Calculations with WC in GPAW give the maximum atomic spin moment and gap between filled and empty levels of 9 point defects in crystals that contain sulfur, collected in the table. Prior relaxation of the structures used r2SCAN.

```
crystal  crystal structure                                      defect  max. spin moment of an atom (μB)  gap between filled and empty levels (eV)
CuCSN                  R3m                                      25% Co                              1.56                                     0.541
ZrSeS2                   –            V-doped, sheet, cell of 32 atoms                              1.02                                     0.442
Sn2SO3                R-3m  Sn vacancy (6-fold site), cell of 23 atoms                              0.50                                     0.000
TlBS3               P2_1/c                                      25% Si                              0.20                                     0.228
In2SeS                   –            P-doped, sheet, cell of 36 atoms                              0.19                                     0.257
GeS2                  Fdd2                  Bi-doped, cell of 36 atoms                              0.17                                     0.226
SiS2                 I-42d                  Bi-doped, cell of 48 atoms                              0.11                                     0.071
GeCS4                  I-4                  Sb-doped, cell of 30 atoms                              0.11                                     0.159
Al2CdS4                I-4                  Zn-doped, cell of 35 atoms                              0.08                                     0.000
```

In most cases, the gap between filled and empty levels is larger where the maximum atomic spin moment is larger. The trend does not hold for the Sn vacancy in Sn2SO3 and Bi-doped GeS2. Although the maximum atomic spin moment of the Sn vacancy in Sn2SO3 is larger (0.50 μB versus 0.17 μB), its gap between filled and empty levels, 0.000 eV, is smaller than that of Bi-doped GeS2, 0.226 eV.